In the table, calculated values of the mean nearest-neighbour distance, ionisation energy and band gap are given for 11 films with (010) faces. The calculations were performed with CP2K at the PBE level.

| crystal | crystal structure | film | mean nearest-neighbour distance (Å) | ionisation energy (eV) | band gap (eV) |
|---|---|---|---|---|---|
| ScInN2(010) | – | 9 Å, Sc at the surface | 2.2447 | 4.132 | 1.350 |
| CaTi2O5(010) | Pmmn | 5.9 Å | 1.8920 | 6.737 | 3.127 |
| ScGaIn2N4(010) | – | 9 Å, Ga at the surface | 2.2252 | 4.555 | 0.153 |
| PbCO3(010) | Pnma | 10.5 Å | 1.5482 | 6.754 | 3.354 |
| KYC4(010) | C2/m | 5.8 Å | 1.7436 | 5.345 | 2.289 |
| In3Sb2As(010) | Imm2 | 6.8 Å | 2.7695 | 4.721 | 0.430 |
| Ca2BrF3(010) | – | 7 Å, Br at the surface | 2.3635 | 7.652 | 4.811 |
| SnS(010) | Pnma | 8.1 Å | 2.5824 | 5.162 | 1.103 |
| Nb2O5(010) | Pmmn | 6.4 Å | 1.8700 | 5.910 | 1.984 |
| Ta2O5(010) | Pmmn | 19.5 Å | 1.8988 | 5.511 | 1.166 |
| SnSiO4(010) | Cmmm | 12.9 Å | 1.8686 | 7.565 | 1.167 |

A larger band gap is, in most cases, accompanied by a higher ionisation energy. ScInN2(010) goes against this: its band gap is larger than that of SnS(010) (1.350 eV against 1.103 eV), yet its ionisation energy is lower (4.132 eV against 5.162 eV). For KYC4(010) relative to SnSiO4(010), too, the tendency is not observed. With 2.289 eV against 1.167 eV, the band gap of KYC4(010) is larger, whereas its ionisation energy of 5.345 eV is lower than the value of 7.565 eV found for SnSiO4(010). Of all entries, Ca2BrF3(010) has the highest ionisation energy and ScInN2(010) the lowest, with 7.652 eV and 4.132 eV respectively.